This table contains calculated values of the Fermi velocity and density of states near the Fermi level for 8 crystals with the bcc structure. The calculations were made with PW91 in FLEUR. The crystal structures were relaxed with PBE before these calculations.

| crystal | mean Fermi velocity (×10⁵ m/s) | DOS within 0.2 eV of the Fermi level (states/eV per atom) |
|---|---|---|
| Ag | 13.72 | 0.3 |
| Cu | 10.76 | 0.3 |
| Mo | 7.86 | 0.6 |
| Fe | 4.04 | 1.0 |
| Ta | 5.87 | 1.4 |
| Nb | 5.54 | 1.5 |
| Ni | 2.63 | 1.7 |
| Ti | 2.97 | 2.3 |

The Fermi velocity ranges from 2.63 ×10⁵ m/s for Ni to 13.72 ×10⁵ m/s for Ag. The Fermi velocity mostly decreases as the density of states near the Fermi level increases. Ta does not follow this tendency. Compared with Fe, it has the higher density of states near the Fermi level (1.4 states/eV per atom against 1.0 states/eV per atom), but the higher Fermi velocity (5.87 ×10⁵ m/s against 4.04 ×10⁵ m/s).